### Computed band gap and density of crystals that contain arsenic

Calculated here with PBEsol in VASP: band gap and density of 16 crystals that contain arsenic, one row per crystal.

```
crystal        structure  band gap (eV)  density (g/cm³)
InPd2As           Pmn2_1           0.00              9.6
Zn3In3As2PTe3         Cm           0.32              5.5
CaMn2AsP            I4mm           0.00              5.4
GaIn4As4P          I-4m2           0.00              5.4
Ga6As5N             P3m1           0.00              5.4
BaCdAs2O7            P-1           2.57              5.3
AlGa2In3As6           P1           0.16              5.2
Ga2In2As3P            Cm           0.00              5.2
Al2In5As6P          Imm2           0.24              5.0
AlGaB2As4          P-42m           0.61              4.8
AlIn2As2P             Cm           0.62              4.8
Al3In4As4P3          R3m           0.44              4.5
Al2GaInAs3P           Pm           1.01              4.4
Al5BAs6             Pmm2           0.81              3.9
BaMg2AsP            P3m1           1.03              3.8
Al5InAs4P2          Pmm2           1.14              3.7
```

Crystals with a larger band gap tend to have a lower density, though not in every case. Not every pair follows the tendency. The band gap of BaCdAs2O7 is larger than that of Al3In4As4P3 (2.57 eV versus 0.44 eV), while its density of 5.3 g/cm³ is higher than the 4.5 g/cm³ of Al3In4As4P3.